The ionisation energy and electron affinity of sheets that contain sulfur

The table below lists the ionisation energy and electron affinity of 13 sheets that contain sulfur, all calculated with r2SCAN+D3(BJ) in GPAW. As a preparation step, all crystal structures were relaxed with PBE+D3(BJ).

| crystal | form | ionisation energy (eV) | electron affinity (eV) |
|---|---|---|---|
| CaBiS2F | single layer | 5.00 | 4.04 |
| As2S3 | single layer | 5.87 | 3.44 |
| Ga2SeS | 2 layers | 5.89 | 3.66 |
| Al2SeS | 3 layers | 5.94 | 4.09 |
| Sb2S3 | single layer | 5.95 | 4.98 |
| GaS | 4 layers | 5.96 | 3.93 |
| In2SeS | 2 layers | 6.08 | 4.49 |
| GeSnSe2S2 | single layer | 6.08 | 5.61 |
| SnSeS | single layer | 6.45 | 5.31 |
| InS | single layer | 6.70 | 4.41 |
| GeSnS4 | single layer | 6.80 | 5.58 |
| SnS2 | turned 180°, S over S | 7.06 | 5.28 |
| In2S3 | turned 180°, S over S | 7.17 | 5.91 |

As a general pattern, the electron affinity tends to be larger where the ionisation energy is higher. Some crystals may not follow it. Looking closely, SnS2 and GeSnSe2S2 do not fit the pattern. The ionisation energy is 7.06 eV for SnS2 and 6.08 eV for GeSnSe2S2, while the electron affinity is 5.28 eV for SnS2 and 5.61 eV for GeSnSe2S2, so the electron affinity of SnS2 is smaller.

Likewise, comparing Ga2SeS and CaBiS2F shows that the tendency does not always hold. The ionisation energy is higher for Ga2SeS (5.89 eV) than for CaBiS2F (5.00 eV), but the electron affinity is smaller for Ga2SeS (3.66 eV) than for CaBiS2F (4.04 eV). The 3 crystals that contain indium have a mean ionisation energy of 6.65 eV. For the others, the mean is 6.10 eV. Look at Sb2S3 next to GaS. Both have about the same ionisation energy (5.95 eV against 5.96 eV), but the electron affinity is 4.98 eV for Sb2S3 and 3.93 eV for GaS.